## Calculated minimum direct gap, electron affinity and surface energy relative to the bulk and H2 for films with (10-10) faces

I calculated the minimum direct gap, electron affinity and surface energy relative to the bulk and H2 of 7 films with (10-10) faces with PBEsol, using VASP 6.6.1, and the values are collected in the table below.

\begin{tabular}{lrrrrr}
\hline
crystal & crystal structure & film & minimum direct gap (eV) & electron affinity (eV) & surface energy against bulk and H2 (J/m²) \\
\hline
GeSn(10-10) & P-3m1 & 3.7 Å, H-capped & 0.4 & 4.06 & 0.280 \\
Ge3Sn(10-10) & P-3m1 & 7.2 Å, H-capped & 0.6 & 3.82 & 0.305 \\
Sn(10-10) & P6\_3/mmc & 8.0 Å, H-capped & 0.6 & 3.94 & 0.410 \\
SiSn(10-10) & P-3m1 & 3.7 Å, H-capped & 1.6 & 3.36 & 0.252 \\
SnC(10-10) & wurtzite & 12.3 Å, H-capped & 1.6 & 2.79 & -0.162 \\
C(10-10) & P6\_3/mmc & 6.5 Å, H-capped & 2.3 & 0.89 & -0.652 \\
SiC(10-10) & P6\_3mc & 8.0 Å, H-capped & 2.6 & 2.38 & -0.007 \\
\hline
\end{tabular}

The minimum direct gap ranges from 0.4 eV for GeSn(10-10) up to 2.6 eV for SiC(10-10). Where the electron affinity is larger, the minimum direct gap is mostly smaller. One case that goes against this is SiC(10-10) and C(10-10): SiC(10-10) has the larger electron affinity of the two (2.38 eV against 0.89 eV), yet its minimum direct gap of 2.6 eV is larger than the 2.3 eV of C(10-10). Among the 3 crystals that contain carbon, the mean minimum direct gap is 2.2 eV, compared with 0.8 eV for the remaining ones.